**Band gaps of crystals of three elements**

Using the unnamed code with DD-r2SCANH+SOC, the band gaps were calculated for 9 crystals of three elements. The table shows the results. Structures were not relaxed with the method used here but earlier, with r2SCAN. The mean atomic mass is not a result of the calculations. It follows directly from the formula.

| crystal | structure | mean atomic mass (u) | band gap (eV) |
|---|---|---|---|
| LaVO4 | I4_1/amd | 42.31 | 5.673 |
| LaLuO3 | P-6m2 | 72.38 | 4.510 |
| HfGeO4 | I4_1/a | 52.52 | 7.204 |
| ZrZnF6 | R-3 | 33.82 | 12.252 |
| TaBiO4 | P2/c | 75.65 | 3.794 |
| LaScO3 | P-6m2 | 46.37 | 4.100 |
| YCuO2 | P6_3/mmc | 46.11 | 4.560 |
| HfZnF6 | R-3 | 44.73 | 12.309 |
| NbBiO4 | P2/c | 60.98 | 3.402 |

A larger band gap mostly goes with a lower mean atomic mass in this table. Compare HfGeO4 with YCuO2. The band gap of HfGeO4 is larger (7.204 eV against 4.560 eV), while its mean atomic mass is higher (52.52 u against 46.11 u). At the top of the range of band gap is HfZnF6 with 12.309 eV. At the bottom is NbBiO4 with 3.402 eV. LaLuO3 and YCuO2 have nearly the same band gap (4.510 eV and 4.560 eV), but clearly different values of mean atomic mass: 72.38 u and 46.11 u.